**Shear modulus, minimum optical phonon frequency and maximum zone-centre phonon frequency without LO shift for a set of crystals of space group Imm2**

The table below lists the calculated shear modulus, minimum optical phonon frequency and maximum zone-centre phonon frequency without LO shift of 20 crystals of space group Imm2. All values were obtained with PET-OMAD-S in UPET 0.3.1.

```
crystal,shear modulus (GPa),min. optical phonon at Γ (cm⁻¹),"max. phonon at Γ, no LO shift (cm⁻¹)"
Hf2TiCN2,167,143,655
W5Si9Ge,166,122,436
Si2GeSn3N8,139,128,849
YSc3InN5,124,104,614
Ti3VCN,102,207,720
Ta2Nb4AsP5,95,57,385
Al2GaP2N,54,131,683
Al5AsP4,41,84,439
Al2Ga2InP5,39,59,452
SrTiGa2Pt2,36,65,235
Cu4Au3,36,50,216
La2AlPtGe2,35,33,344
Al2Ga3SbAs4,35,53,367
AlGa2SbAs2,33,63,348
AlIn2SbAs2,26,48,324
GaIn2Sb2As,21,37,213
ZnCdHgSe3,18,27,201
Cd5TeSe4,14,30,190
In3BiTe4Se2,13,25,136
Mg5TeSe4,13,41,300
```

When the crystals are compared pairwise, the one with the higher minimum optical phonon frequency mostly has the higher shear modulus too. Against this trend, AlGa2SbAs2 has a higher minimum optical phonon frequency than Cu4Au3 (63 cm⁻¹ versus 50 cm⁻¹), and still the shear modulus of AlGa2SbAs2 is lower: 33 GPa against 36 GPa. The 5 crystals that contain nitrogen have a mean shear modulus of 117 GPa, the others one of 41 GPa.